Results for crystals of the WC type: Fermi velocity and density of states near the Fermi level

The following table contains 13 crystals of the WC type. For each, the Fermi velocity and density of states near the Fermi level were computed with PBE in CP2K 2026.2. All calculations were performed on structures that had been relaxed beforehand with PBEsol.

```
crystal  mean Fermi velocity (×10⁵ m/s)  DOS within 0.2 eV of the Fermi level (states/eV per atom)
CdCo                               2.69                                                       1.13
TaC                                3.73                                                       0.80
RuMo                               5.18                                                       0.90
MoP                                6.33                                                       0.38
TiRu                               3.81                                                       0.97
TiRh                               2.67                                                       1.45
TiAl                               2.96                                                       1.22
VAl                                3.64                                                       0.71
RhMo                               5.02                                                       0.92
WN                                 7.28                                                       0.50
TiCo                               2.22                                                       1.37
LiRh                               4.28                                                       0.76
ZnCo                               2.86                                                       1.03
```

Crystals with a higher density of states near the Fermi level tend to have a lower Fermi velocity, although the relation is not strict. The tendency does not hold for RhMo and VAl: with 0.92 states/eV per atom the density of states near the Fermi level of RhMo is higher than the 0.71 states/eV per atom of VAl, while the Fermi velocity of RhMo, 5.02 ×10⁵ m/s, is higher than that of VAl, 3.64 ×10⁵ m/s. Another exception is found for RuMo and LiRh. Although RuMo has the higher density of states near the Fermi level, at 0.90 states/eV per atom against 0.76 states/eV per atom, its Fermi velocity of 5.18 ×10⁵ m/s is higher than the 4.28 ×10⁵ m/s obtained for LiRh.